Crystals of two elements: shear modulus, volume per atom and elastic constant C11

The following table collects calculated values of the shear modulus, volume per atom and elastic constant C11 for 8 crystals of two elements. Each value was obtained with vdW-DF2, as implemented in SIESTA.

```
crystal             shear modulus (GPa)  volume per atom (Å³)  C11 (GPa)
CaTe (zinc blende)                 2.65                  45.1         30
CsCl (rock salt)                  10.67                  41.7         53
RbCl (rock salt)                  11.94                  36.2         54
KCl (rock salt)                   11.98                  31.6         54
NaCl (rock salt)                  18.13                  23.1         62
Li3Cd (Fm-3m)                      7.58                  18.0         26
ScN (rock salt)                  139.79                  12.1        332
AlN (rock salt)                  179.51                   8.9        326
```

Crystals with a larger volume per atom tend to have a lower shear modulus. RbCl and Li3Cd run against this tendency. RbCl has the larger volume per atom (36.2 Å³ against 18.0 Å³), yet its shear modulus is higher (11.94 GPa against 7.58 GPa). The 4 crystals that contain chlorine have a mean volume per atom of 33.2 Å³. For the others, the mean is 21.0 Å³. The volume per atom increases at every step of the series NaCl 23.1 Å³, KCl 31.6 Å³, RbCl 36.2 Å³, CsCl 41.7 Å³. The volume per atom ranges from 8.9 Å³ for AlN to 45.1 Å³ for CaTe.